**Minimum direct gaps across crystals that contain titanium, as calculated**

Using SCAN0 as implemented in VASP, we computed the minimum direct gaps of 9 crystals that contain titanium, and the table shows them side by side. The atomic positions and cell shapes were taken from r2SCAN relaxations done beforehand. The mean atomic mass is not a calculated result. It follows directly from the chemical formula.

```
crystal  structure  minimum direct gap (eV)  mean atomic mass (u)
CdTiO3         R3c                      5.2                  41.7
TiGeO4      Pmc2_1                      5.9                  30.7
HfTiO4      Pmc2_1                      5.8                  48.4
TiZnF6         R-3                      7.6                  28.4
CaTiO3         R3c                      5.6                  27.2
MgTiO3         R3c                      6.4                  24.0
ZrTiO4      Pmc2_1                      5.8                  33.8
TiZnBr6        R-3                      3.2                  74.1
SrTiO3         R3c                      4.6                  36.7
```

As a rule, though not without exceptions, the mean atomic mass is lower where the minimum direct gap is larger. The rule does not hold for every pair. TiGeO4 has a larger minimum direct gap than CaTiO3 (5.9 eV against 5.6 eV), yet a higher mean atomic mass (30.7 u against 27.2 u). Down a group, the minimum direct gap declines at each step in this series: MgTiO3 6.4 eV, CaTiO3 5.6 eV, SrTiO3 4.6 eV. Across the table, minimum direct gaps run from 3.2 eV for TiZnBr6 to 7.6 eV for TiZnF6.